PBEsol calculations in the unnamed plane-wave code give the surface energy, work function and mean nearest-neighbour distance of the 10 films that contain titanium listed here.

```
crystal,crystal structure,film,surface energy (J/m²),work function (eV),mean nearest-neighbour distance (Å)
TiSi(100),Cmmm,7.2 Å,1.749,3.95,2.62
Ti2Co(001),I4/mmm,9.5 Å,2.343,4.24,2.50
HfTiSi2(100),Pmn2_1,5.5 Å,2.127,4.01,2.48
TiVSi4(010),Amm2,5.2 Å,2.151,4.58,2.46
TiPdSi2(010),Pmc2_1,9.5 Å,1.550,4.71,2.41
Ti4HgPbC2(11-20),P-6m2,6.3 Å,2.181,3.67,2.24
TiWPC(11-20),R3m,6.3 Å,2.385,4.32,2.16
TiWC2(11-20),P-6m2,3.6 Å,2.269,4.28,2.02
ZrTiVN3(11-20),P3m1,4.6 Å,2.720,3.33,2.02
TiNbO4(100),I-4m2,3.9 Å,0.607,3.97,1.87
```

The work function is largest for TiPdSi2(010) and smallest for ZrTiVN3(11-20), at 4.71 eV and 3.33 eV. Sorting by work function leaves the surface energy without any clear pattern.